The values of ionisation energy, mean nearest-neighbour distance, electron affinity and minimum direct gap in the table come from PBEsol calculations in the unnamed code on 9 films that contain selenium.

| crystal | crystal structure | film | ionisation energy (eV) | mean nearest-neighbour distance (Å) | electron affinity (eV) | minimum direct gap (eV) |
|---|---|---|---|---|---|---|
| BaSe(110) | rock salt | 11.6 Å | 3.8 | 3.181 | 2.4 | 1.44 |
| Pb2SeS(110) | P4mm | 12.3 Å | 4.4 | 2.783 | 3.4 | 0.98 |
| Mg6Se5S(010) | C2/m | 11.5 Å | 5.0 | 2.590 | 3.8 | 1.21 |
| Li3AlGa2Se3S3(010) | Cm | 5.5 Å | 5.0 | 2.350 | 3.5 | 1.54 |
| ZnHg4Te4Se(11-20) | R3m | 4.5 Å | 5.1 | 2.644 | 3.7 | 1.39 |
| CdPbSeS(11-20) | R3m | 10.4 Å | 5.2 | 2.599 | 3.7 | 1.75 |
| Ag2SiSe3(100) | Cmc2_1 | 18.0 Å | 5.3 | 2.367 | 4.4 | 1.01 |
| ZnGaAgSe3(010) | Cm | 10.0 Å | 5.5 | 2.415 | 4.2 | 1.32 |
| Zn5Se2S3(100) | C2 | 8.6 Å | 5.7 | 2.261 | 4.2 | 1.51 |

At 3.181 Å, the mean nearest-neighbour distance of BaSe(110) exceeds that of every other crystal here, and at 2.261 Å, the mean nearest-neighbour distance of Zn5Se2S3(100) falls below all the rest. A larger mean nearest-neighbour distance tends to go with a lower ionisation energy in this set. One exception involves CdPbSeS(11-20) and Li3AlGa2Se3S3(010). The mean nearest-neighbour distance of CdPbSeS(11-20) is larger (2.599 Å against 2.350 Å), but its ionisation energy is higher (5.2 eV against 5.0 eV).